# Point defects in crystals that contain silicon, computed maximum atomic spin moment and gap between filled and empty levels

For 8 point defects in crystals that contain silicon, maximum atomic spin moment and gap between filled and empty levels were calculated with SCAN, using VASP. The results are tabulated below. Before this step, each structure was relaxed with PBE.

| crystal | crystal structure | defect | max. spin moment of an atom (μB) | gap between filled and empty levels (eV) |
|---|---|---|---|---|
| SiGeO4 | C222_1 | N-doped, cell of 24 atoms | 0.613 | 2.0 |
| Si3N4 | I-43d | V-doped, cell of 28 atoms | 0.990 | 0.8 |
| Si3Ge3N8 | R3 | Si vacancy, cell of 27 atoms | 0.565 | 0.6 |
| Si7SnC8 | Pm | C interstitial, cell of 33 atoms | 0.416 | 0.0 |
| Si2GeO6 | C2 | 25% Al | 0.235 | 0.0 |
| SiC | wurtzite | Si vacancy, cell of 35 atoms | 0.365 | 0.0 |
| TiSi5C6 | P3m1 | Sc-doped, cell of 48 atoms | 0.253 | 0.0 |
| MgSiO3 | C2/m | Ga-doped, cell of 30 atoms | 0.399 | 0.0 |

A larger gap between filled and empty levels generally goes with a larger maximum atomic spin moment, though not in every case. An exception: N-doped SiGeO4 has a larger gap between filled and empty levels than V-doped Si3N4 (2.0 eV, 0.8 eV), while its maximum atomic spin moment of 0.613 μB is smaller than the 0.990 μB of V-doped Si3N4. The largest maximum atomic spin moment in the table belongs to V-doped Si3N4 (0.990 μB), the smallest to Si2GeO6 with 25% Al (0.235 μB).